Table contents: minimum optical phonon frequency, maximum zone-centre phonon frequency without LO shift, density and band gap of 7 crystals that contain selenium, from r2SCAN calculations performed with the unnamed plane-wave code.

| crystal | min. optical phonon at Γ (cm⁻¹) | max. phonon at Γ, no LO shift (cm⁻¹) | density (g/cm³) | band gap (eV) |
|---|---|---|---|---|
| RuSe2 (Pa-3) | 139.35 | 276 | 8.08 | 0.506 |
| MgPb3Te2Se2 (R3m) | 35.54 | 212 | 7.34 | 0.836 |
| Cd2Hg2SeS3 (P3m1) | 20.58 | 287 | 6.26 | 0.372 |
| Sn3TeSe2 (C2/c) | -59.25 | 131 | 6.14 | 0.000 |
| CdSe (R3m) | 28.04 | 195 | 5.51 | 1.070 |
| ZnSe (P4_2/mnm) | 19.90 | 229 | 5.01 | 2.009 |
| P2SeO2 (I4/mmm) | -454.39 | 477 | 4.54 | 0.000 |

Among the listed crystals, density is highest for RuSe2 (8.08 g/cm³) and lowest for P2SeO2 (4.54 g/cm³). The data show a general trend of density rising with minimum optical phonon frequency. Compared with Cd2Hg2SeS3, CdSe has a higher minimum optical phonon frequency (28.04 cm⁻¹ against 20.58 cm⁻¹), while its density is lower (5.51 g/cm³ against 6.26 g/cm³).

In the table, imaginary phonon frequencies are given as negative values. Their presence shows that the structure is not stable in this configuration.